Computed distance to the site's neighbours, substitution energy and change in volume per atom, point defects in crystals that contain silicon

Here we list 10 point defects in crystals that contain silicon together with their distance to the site's neighbours, substitution energy and change in volume per atom. The values are results of PET-OMat-S calculations that we run in UPET 0.3.1.

| crystal | crystal structure | defect | mean distance to neighbours (Å) | substitution energy (eV) | change in volume (%) |
|---|---|---|---|---|---|
| Mg2SiO4 | P-3m1 | In-doped, cell of 42 atoms | 2.0629 | 6.2 | 3.428 |
| HfSiN2O | P2_1 | In-doped, cell of 30 atoms | 2.0896 | 4.7 | 4.748 |
| MoSiC2 | P6_3mc | Sb-doped, cell of 32 atoms | 2.1160 | 2.9 | 2.975 |
| Zn2SiO4 | I-42d | In-doped, cell of 42 atoms | 2.1040 | 1.2 | 1.664 |
| SiSn | R3m | Bi-doped, cell of 30 atoms | 2.8129 | 0.8 | 1.247 |
| Si7Ge3 | R3m | Sn-doped, cell of 30 atoms | 2.5707 | 0.5 | 1.635 |
| Co4Si3Ge | R3 | Pt-doped, cell of 32 atoms | 2.6447 | 0.4 | 2.054 |
| Si2Ge5Sn | P3m1 | Sb-doped, cell of 32 atoms | 2.6366 | 0.3 | 0.266 |
| SrSi2 | P4_132 | Ba-doped, cell of 48 atoms | 3.3517 | 0.2 | 0.644 |
| Si5GeSn2 | R3m | As-doped, cell of 32 atoms | 2.6015 | 0.1 | 0.793 |

At the top of the range for substitution energy stands In-doped Mg2SiO4 with 6.2 eV. At the bottom stands As-doped Si5GeSn2 with 0.1 eV. Most crystals that have a higher substitution energy also show a larger change in volume per atom. The tendency does not hold for Bi-doped SiSn and Pt-doped Co4Si3Ge. With 0.8 eV against 0.4 eV, Bi-doped SiSn has the higher substitution energy, yet its change in volume per atom (1.247 %) is smaller than that of Pt-doped Co4Si3Ge (2.054 %). The tendency also fails for Sb-doped Si2Ge5Sn and As-doped Si5GeSn2. Sb-doped Si2Ge5Sn reaches a higher substitution energy than As-doped Si5GeSn2, 0.3 eV against 0.1 eV, and still ends up with a smaller change in volume per atom: 0.266 % compared with 0.793 %. A mean substitution energy of 4.0 eV holds for the 3 crystals that contain oxygen, against 0.7 eV for the remaining ones. We treat the defects as neutral and compute their energies for atom exchange with the pure elements.